Each row of the table is one of 7 crystals that contain nickel, and the columns give the minimum optical phonon frequency, density, maximum zone-centre phonon frequency without LO shift and density of states near the Fermi level. These values were obtained by calculation with PW91 in SIESTA 5.4.2.

| crystal | structure | min. optical phonon at Γ (cm⁻¹) | density (g/cm³) | max. phonon at Γ, no LO shift (cm⁻¹) | DOS within 0.2 eV of the Fermi level (states/eV per atom) |
|---|---|---|---|---|---|
| Ni3Pd | Cmmm | 67.2 | 9.754 | 271.18 | 1.7 |
| FeCoNiPt | Pmmm | 116.5 | 12.223 | 234.02 | 0.7 |
| Ni3AuSn4 | P2/m | 50.1 | 9.232 | 257.99 | 0.5 |
| Al2NiRh | P4/mmm | 147.6 | 6.941 | 391.74 | 0.4 |
| Al2NiRu | P4/mmm | 163.2 | 6.860 | 378.39 | 0.4 |
| Al2Ni | I4/mmm | 200.6 | 4.638 | 450.05 | 0.3 |
| Al2NiCu | P4/mmm | 134.1 | 5.743 | 344.71 | 0.2 |

Start by finding the ends of the range. Ni3Pd has the highest density of states near the Fermi level in the table, 1.7 states/eV per atom, and Al2NiCu has the lowest density of states near the Fermi level, 0.2 states/eV per atom. In this table, density and density of states near the Fermi level tend to move in the same direction, with a higher density in most cases pairing with a higher density of states near the Fermi level. The trend breaks for FeCoNiPt and Ni3Pd: FeCoNiPt has a higher density (12.223 g/cm³, against 9.754 g/cm³ for Ni3Pd), but the density of states near the Fermi level of FeCoNiPt is lower, at 0.7 states/eV per atom against 1.7 states/eV per atom. Group the crystals by whether they contain aluminium. The 4 that do have a mean density of states near the Fermi level of 0.3 states/eV per atom, the others one of 1.0 states/eV per atom.